The table lists 10 crystals of three elements. For each one it gives the bulk modulus, Young's modulus and longitudinal speed of sound. All values were calculated with LDA in GPAW.

```
crystal      structure  bulk modulus (GPa)  Young's modulus (GPa)  longitudinal speed of sound (km/s)
Mo6SiGe           Pm-3              271.62                 350.20                                 6.8
Al4CoOs3         Im-3m              247.78                 313.80                                 5.8
BeHgS2           P-4m2               81.93                  85.30                                 4.5
LiAuSn2          P-3m1               44.29                  48.51                                 2.8
TiIn3N4          Pm-3m              201.59                 241.29                                 6.4
BaPd2P2         I4/mmm              113.97                 138.20                                 4.9
NaSnAs          P6_3mc               32.58                  47.98                                 3.5
LiAlSi    half-Heusler               68.54                 133.36                                 8.4
TiTaMo2        Heusler              225.26                 143.11                                 5.1
Sc3Ag2Ir         P-3m1              128.45                 106.61                                 4.6
```

Crystals with a higher longitudinal speed of sound tend to have a higher Young's modulus as well. The trend is not strict. For LiAlSi the longitudinal speed of sound is 8.4 km/s, for Al4CoOs3 it is 5.8 km/s. So LiAlSi has the higher longitudinal speed of sound. But the Young's modulus of LiAlSi (133.36 GPa) is lower than that of Al4CoOs3 (313.80 GPa).